### Crystals of space group Pm-3m: minimum direct gap and mean nearest-neighbour distance

In this exercise we examine 7 crystals of space group Pm-3m. The table reports their minimum direct gap and mean nearest-neighbour distance, each calculated with AM05 as implemented in Quantum ESPRESSO.

| crystal | minimum direct gap (eV) | mean nearest-neighbour distance (Å) |
|---|---|---|
| Ca4TeSe3 | 1.8 | 3.002 |
| Rb3TeF | 2.1 | 3.004 |
| Cs3TeF | 2.2 | 3.163 |
| Ca3SbAs | 0.4 | 2.942 |
| Na3TeF | 2.4 | 2.553 |
| Mg4TeSe3 | 1.3 | 2.794 |
| K3TeF | 2.5 | 2.852 |

No consistent connection between the mean nearest-neighbour distance and the minimum direct gap can be discerned in these data. The series Na3TeF 2.553 Å, K3TeF 2.852 Å, Rb3TeF 3.004 Å, Cs3TeF 3.163 Å differs only in one element, taken from successive rows of the same group. Along it, the mean nearest-neighbour distance increases throughout.